## Effective electron mass and shear modulus of crystals that contain sulfur

The table lists the effective electron mass and shear modulus of 13 crystals that contain sulfur. The values were calculated with PBEsol+D3 in SIESTA 5.4.2.

```
crystal            electron mass (mₑ)  shear modulus (GPa)
Al4Se3S (P3m1)                  0.673                 21.4
Al2SeS (P6_3mc)                 0.487                 22.4
Al2SeS (R3m)                    0.440                 21.7
Mg4TeS3 (P3m1)                  0.238                 14.3
Li2CdSnS4 (I-42m)               0.236                 15.9
Ca6Si2SO (C2/m)                 0.210                 24.1
Al2AgAuS4 (I-4)                 0.190                 14.2
ZnS (zinc blende)               0.169                 39.0
CdZnS2 (P3m1)                   0.149                 23.3
MgCd3Se2S2 (P3m1)               0.121                 12.8
Zn3Te2S (I-4m2)                 0.118                 24.1
In2SeS (P6_3mc)                 0.093                 18.1
Cd4Te3S (Pmm2)                  0.071                 12.2
```

ZnS has the highest shear modulus in the table (39.0 GPa). The lowest belongs to Cd4Te3S (12.2 GPa). Knowing the shear modulus of a crystal in this table says little about its effective electron mass. The table holds 3 crystals that contain zinc. The mean shear modulus is 28.8 GPa for these and 17.7 GPa for the rest.